Films that contain tantalum: work function and density of states near the Fermi level

In this example we look at 17 films that contain tantalum. For each of them the table gives the work function and density of states near the Fermi level, all calculated with PBEsol using CP2K 2026.2. Before these calculations, the crystal structures had already been relaxed with a different method, PBE.

| crystal | crystal structure | film | work function (eV) | DOS within 0.2 eV of the Fermi level (states/eV per atom) |
|---|---|---|---|---|
| TiTa2(001) | – | 10 Å, Ti at the surface | 3.3 | 1.4 |
| TaNbC2(11-20) | R-3m | 9.5 Å | 4.2 | 0.4 |
| Ta5Nb10As6N9(10-10) | – | 7 Å, As at the surface | 4.4 | 0.5 |
| TaV4(110) | C2/m | 12.2 Å | 4.4 | 1.5 |
| TaNi3(001) | Pmmn | 9.1 Å | 4.6 | 0.6 |
| TaSi2(0001) | P6_422 | 11.0 Å | 4.5 | 0.7 |
| Ta3SiGe5(001) | C2 | 20.3 Å | 4.7 | 0.5 |
| TaMnSi4(100) | C2/m | 7.8 Å | 4.7 | 0.6 |
| TaNbRu2(110) | P4/mmm | 6.5 Å | 4.9 | 0.9 |
| Ta5Nb2B7(110) | – | 11 Å, Nb at the surface | 4.2 | 0.5 |
| TaNbTc2(110) | Heusler | 9.0 Å | 4.9 | 0.8 |
| TiTaS2(100) | Imm2 | 6.6 Å | 3.9 | 1.0 |
| Hf2Ta5B7(110) | – | 11 Å, Hf at the surface | 3.8 | 0.5 |
| Ta2C(10-10) | CdI2 type | 13.5 Å | 3.7 | 0.7 |
| TaNbW3(110) | I4mm | 6.8 Å | 4.8 | 1.1 |
| TaCo3(0001) | R-3m | 16.7 Å | 4.9 | 1.3 |
| Ti3Ta3Cu2Ru4(10-10) | P-3m1 | 11.4 Å | 4.0 | 0.7 |

Sorting the table by work function leaves the values of density of states near the Fermi level in no recognisable order, so the two appear unrelated in this set. Reading down the column, we find that the density of states near the Fermi level is highest for TaV4(110), at 1.5 states/eV per atom, and lowest for TaNbC2(11-20), at 0.4 states/eV per atom.